None of the values below were measured. The effective hole mass and minimum direct gap of these 7 sheets that contain selenium were calculated with optB88-vdW in SIESTA. Before these calculations, the crystal structures had been relaxed with r2SCAN+D3(BJ).

| crystal | form | hole mass (mₑ) | minimum direct gap (eV) |
|---|---|---|---|
| BiSbTe2Se | 2 layers | 0.334 | 0.62 |
| Mo2SeS3 | single layer | 2.894 | 1.64 |
| MoSe2 | single layer | 0.670 | 1.48 |
| Sn2Se3S | single layer | 0.409 | 1.04 |
| WMoSe3S | 2 layers | 1.310 | 1.48 |
| Pt2Sn2SeS7 | 2 layers | 1.197 | 1.50 |
| HfSeS | 2 layers | 0.210 | 0.91 |

As a rule, minimum direct gap and effective hole mass rise together in this table. Not every pair fits. With a minimum direct gap of 1.50 eV, Pt2Sn2SeS7 is ahead of WMoSe3S at 1.48 eV, but its effective hole mass of 1.197 mₑ is smaller than the 1.310 mₑ of WMoSe3S. The 3 crystals that contain molybdenum have a mean minimum direct gap of 1.53 eV, the others one of 1.02 eV. Mo2SeS3 tops the list for minimum direct gap with 1.64 eV, while BiSbTe2Se comes last with 0.62 eV.